For this exercise I calculated the band gaps of 13 crystals of three elements with PBE+D3, running CP2K, and collected the results in the table below. Before these calculations, I relaxed the crystal structures with a different method, r2SCAN. Only the mean atomic mass is not a calculated result here. The formula determines it.

| crystal | structure | band gap (eV) | mean atomic mass (u) |
|---|---|---|---|
| LiAg2Sn | Pm-3m | 0.000 | 85.3 |
| ZnGa2As2 | Cmmm | 0.000 | 70.9 |
| CdSnAs2 | I-42d | 0.000 | 95.2 |
| Ga5Sb4N | P4/mmm | 0.000 | 85.0 |
| LiAg2Sn | P4/mmm | 0.000 | 85.3 |
| KHgAs | P6_3/mmc | 0.000 | 104.9 |
| SrZn2N2 | P-3m1 | 0.524 | 49.3 |
| Cd3SeS2 | R3 | 0.883 | 80.1 |
| Al2GaAs3 | Imm2 | 1.424 | 58.1 |
| Zn3SeS2 | R3 | 1.786 | 56.5 |
| Mg3SeS2 | R3 | 2.978 | 36.0 |
| MgGeO3 | R32 | 3.006 | 29.0 |
| Li2SO4 | P2_1/c | 6.305 | 15.7 |

Among the 4 crystals that contain sulfur, the band gap averages 2.988 eV. The remaining crystals average 0.550 eV. Crystals with a higher mean atomic mass mostly have a smaller band gap. Compare Al2GaAs3 with SrZn2N2: with mean atomic mass values of 58.1 u and 49.3 u, the mean atomic mass of Al2GaAs3 is higher. Its band gap, however, is larger, at 1.424 eV against 0.524 eV.